**Table of density of states near the Fermi level and substitution energy, magnesium-doped crystals**

Calculated values (PBE, SIESTA) of the density of states near the Fermi level and substitution energy are tabulated for 9 magnesium-doped crystals.

\begin{tabular}{lrrrr}
\hline
crystal & crystal structure & defect & DOS within 0.4 eV of the Fermi level (states/eV per atom) & substitution energy (eV) \\
\hline
Ti3WC4 & R-3m & Mg-doped, cell of 32 atoms & 0.3 & 3.9 \\
Ti4Mo4C5 & Cm & Mg-doped, cell of 26 atoms & 0.5 & 1.8 \\
ScTiN2 & Pmmn & Mg-doped, cell of 32 atoms & 0.3 & 1.6 \\
Ba2TiNbO6 & P4/mmm & Mg-doped, cell of 40 atoms & 0.1 & 0.8 \\
TiZnGa2 & P4/mmm & Mg-doped, cell of 32 atoms & 0.3 & 0.4 \\
InTl & R-3m & Mg-doped, cell of 32 atoms & 0.6 & 0.0 \\
In4CuAg & I422 & Mg-doped, cell of 24 atoms & 0.4 & 0.0 \\
GaIn2SbAs2 & P3m1 & Mg-doped, cell of 24 atoms & 0.1 & -0.3 \\
Mn2ZnSe4 & I4\_1/amd & Mg-doped, cell of 28 atoms & 0.4 & -1.1 \\
\hline
\end{tabular}

No clear relation between the density of states near the Fermi level and the substitution energy is seen in this table. Substitution energy: maximum for Mg-doped Ti3WC4 (3.9 eV), minimum for Mg-doped Mn2ZnSe4 (-1.1 eV).